Mean nearest-neighbour distance, surface energy and work function for a set of films with (111) faces

This section reports mean nearest-neighbour distance, surface energy and work function of 9 films with (111) faces, computed with r2SCAN in the unnamed plane-wave code.

| crystal | crystal structure | film | mean nearest-neighbour distance (Å) | surface energy (J/m²) | work function (eV) |
|---|---|---|---|---|---|
| Pd(111) | fcc | 15.9 Å | 2.760 | 1.48 | 5.2 |
| Cu3Pt(111) | Cu3Au type | 4.3 Å | 2.546 | 1.66 | 5.1 |
| InPt3(111) | Cu3Au type | 6.9 Å | 2.790 | 1.44 | 5.0 |
| HfRh3(111) | Cu3Au type | 11.2 Å | 2.709 | 2.32 | 4.5 |
| YB6(111) | Pm-3m | 11.7 Å | 1.803 | 1.42 | 4.2 |
| NbCd3(111) | Cu3Au type | 4.9 Å | 2.830 | 1.18 | 4.2 |
| Mg2Sc6O(111) | Fm-3m | 5.2 Å | 2.413 | 1.31 | 3.9 |
| NaPb3(111) | Cu3Au type | 14.0 Å | 3.366 | 0.34 | 3.6 |
| Ac3La(111) | Cu3Au type | 15.7 Å | 3.803 | 0.63 | 3.0 |

Of the crystals listed, HfRh3(111) has the highest surface energy, at 2.32 J/m², and NaPb3(111) the lowest, at 0.34 J/m². There is a tendency for the surface energy to be higher in crystals whose work function is larger, with some exceptions. A counterexample is Pd(111) against HfRh3(111): its work function is larger (5.2 eV against 4.5 eV), but its surface energy of 1.48 J/m² is lower than the 2.32 J/m² of HfRh3(111).